## Ionisation energy, minimum direct gap, electron affinity and surface energy of films with (100) faces

For 15 films with (100) faces, the table gives the ionisation energy, minimum direct gap, electron affinity and surface energy as calculated in GPAW at the r2SCAN level.

| crystal | crystal structure | film | ionisation energy (eV) | minimum direct gap (eV) | electron affinity (eV) | surface energy (J/m²) |
|---|---|---|---|---|---|---|
| NaSbO3(100) | Pnma | 8.2 Å | 6.5 | 1.64 | 4.881 | 1.4 |
| Cs2PdI6(100) | I4/mmm | 18.5 Å | 6.2 | 0.69 | 5.488 | 0.1 |
| HfO2(100) | C2/m | 6.3 Å | 5.9 | 3.72 | 2.205 | 1.9 |
| Mg5Te3Se2(100) | C2/m | 13.7 Å | 5.4 | 1.81 | 3.626 | 0.4 |
| AlGa2As3(100) | Imm2 | 6.0 Å | 5.4 | 1.04 | 4.829 | 0.8 |
| ZrSeO(100) | P4/nmm | 7.3 Å | 5.4 | 1.48 | 3.892 | 1.0 |
| CdBiS2Br(100) | C2/m | 19.9 Å | 5.2 | 1.11 | 4.154 | 0.4 |
| AlGa2Sb3(100) | I-4m2 | 4.4 Å | 5.2 | 1.28 | 3.911 | 0.5 |
| Hg3Te2Se(100) | I-4m2 | 6.8 Å | 5.2 | 0.86 | 4.323 | 0.2 |
| In3SbAs2(100) | I-4m2 | 4.4 Å | 5.0 | 1.34 | 3.701 | 0.4 |
| BaH2(100) | Pnma | 13.3 Å | 5.0 | 3.49 | 1.748 | 0.4 |
| RbKS3(100) | Cmc2_1 | 14.7 Å | 4.8 | 1.65 | 3.131 | 0.3 |
| Pb2SeS(100) | P4/nmm | 6.4 Å | 4.7 | 1.28 | 3.849 | 0.5 |
| K2HBrO(100) | P2_1/m | 12.6 Å | 4.7 | 4.06 | 0.668 | 0.2 |
| CsAuO(100) | Cmcm | 8.7 Å | 3.0 | 1.46 | 1.552 | 0.3 |

Of all entries, K2HBrO(100) has the largest minimum direct gap (4.06 eV) and Cs2PdI6(100) the smallest minimum direct gap (0.69 eV). The minimum direct gap and the electron affinity tend to move in opposite directions: a larger minimum direct gap usually comes with a smaller electron affinity. NaSbO3(100) and Pb2SeS(100) go against this tendency. NaSbO3(100) has the larger minimum direct gap (1.64 eV against 1.28 eV), yet its electron affinity is larger: 4.881 eV against 3.849 eV. For the 5 entries that contain oxygen, the mean minimum direct gap comes to 2.47 eV. The other entries average 1.46 eV. ZrSeO(100) and CsAuO(100) have nearly the same minimum direct gap, 1.48 eV and 1.46 eV, but clearly different electron affinities: 3.892 eV and 1.552 eV.